Calculations with mBJ in VASP have now been completed for 10 crystals of space group I-4, and the table presents the resulting band gaps. All calculations start from structures that had previously been relaxed with PBEsol. The column for mean atomic mass requires no calculation, since it is determined by the formula.

| crystal | mean atomic mass (u) | band gap (eV) |
|---|---|---|
| AlGa4Sb5 | 91.5 | 1.122 |
| ZnIn2Se4 | 87.3 | 1.969 |
| MgCu2SiTe4 | 86.2 | 0.918 |
| In5SbP4 | 82.0 | 1.272 |
| ScCdSbS4 | 58.2 | 1.381 |
| AlGa4P5 | 46.1 | 2.415 |
| BAsO4 | 25.0 | 6.750 |
| BPO4 | 17.6 | 10.197 |
| AlNO4 | 17.5 | 8.529 |
| BNO4 | 14.8 | 8.384 |

- Of the crystals in the table, BPO4 has the largest band gap, at 10.197 eV, and MgCu2SiTe4 the smallest, at 0.918 eV.
- The table shows a tendency for the mean atomic mass to decrease as the band gap increases, though not without exceptions.
- One departure from the trend concerns ZnIn2Se4 and In5SbP4. With a band gap of 1.969 eV, ZnIn2Se4 lies above In5SbP4 at 1.272 eV, but its mean atomic mass, 87.3 u, is higher than that of In5SbP4, 82.0 u.
- The series BNO4 8.384 eV, BPO4 10.197 eV, BAsO4 6.750 eV differs only in one element, taken from successive rows of the same group. Its band gap, however, does not vary monotonically.